## Calculated density of states near the Fermi level and mean nearest-neighbour distance for films that contain gallium

Below are the density of states near the Fermi level and mean nearest-neighbour distance of 10 films that contain gallium. All values were calculated with PBE in VASP.

| crystal | crystal structure | film | DOS within 0.2 eV of the Fermi level (states/eV per atom) | mean nearest-neighbour distance (Å) |
|---|---|---|---|---|
| Y2GaSn2As(010) | Amm2 | 6.6 Å | 0.71 | 3.0226 |
| ScGa(110) | CsCl type | 4.7 Å | 1.06 | 2.9220 |
| Al2Ga(001) | – | 9 Å, Al at the surface | 0.44 | 2.8439 |
| Ti5Al9Ga6(100) | – | 10 Å, Ga at the surface | 0.72 | 2.7203 |
| Zn3Ga2(10-10) | – | 12 Å, Ga at the surface | 0.35 | 2.6558 |
| GaIr2Pb(11-20) | P-6m2 | 7.9 Å | 0.86 | 2.5539 |
| Li2GaPTe(110) | P4/mmm | 10.2 Å | 0.25 | 2.5408 |
| Ga2Co3NiAs2(001) | – | 9 Å, Ni at the surface | 0.74 | 2.3528 |
| GaBP2(0001) | – | 13 Å, B at the surface | 0.45 | 2.2609 |
| Ga2SbN(110) | – | 9 Å, N at the surface | 0.64 | 2.2154 |

No clear connection between the density of states near the Fermi level and the mean nearest-neighbour distance can be seen in this table. Among these crystals, the mean nearest-neighbour distance is largest for Y2GaSn2As(010) (3.0226 Å) and smallest for Ga2SbN(110) (2.2154 Å).